The following table covers 6 point defects in crystals that contain phosphorus and gives their distance to the site's neighbours, maximum gap near the Fermi level and change in volume per atom as calculated with GAM in VASP 6.6.1.

```
crystal     crystal structure                      defect  mean distance to neighbours (Å)  max. gap near the Fermi level (eV)  change in volume (%)
BP                   wurtzite  Cl-doped, cell of 72 atoms                           2.2605                                0.39                  1.13
ZnSnP2                  I-42d  Mo-doped, cell of 40 atoms                           2.3767                                0.64                 -0.85
CdSnP2                  I-42d  Ga-doped, cell of 40 atoms                           2.4110                                0.82                 -1.12
Al4In4AsP7                 P2   S-doped, cell of 32 atoms                           2.5762                                1.59                  0.79
ZnP2                   Pna2_1  As-doped, cell of 24 atoms                           2.3958                                1.67                  1.31
ZnCdSi2P4                 I-4  Hg-doped, cell of 40 atoms                           2.5552                                1.92                 -0.02
```

As-doped ZnP2 tops the table in change in volume per atom with 1.31 %. Ga-doped CdSnP2 sits at the bottom with -1.12 %. In this set the change in volume per atom does not follow the distance to the site's neighbours in any clear way.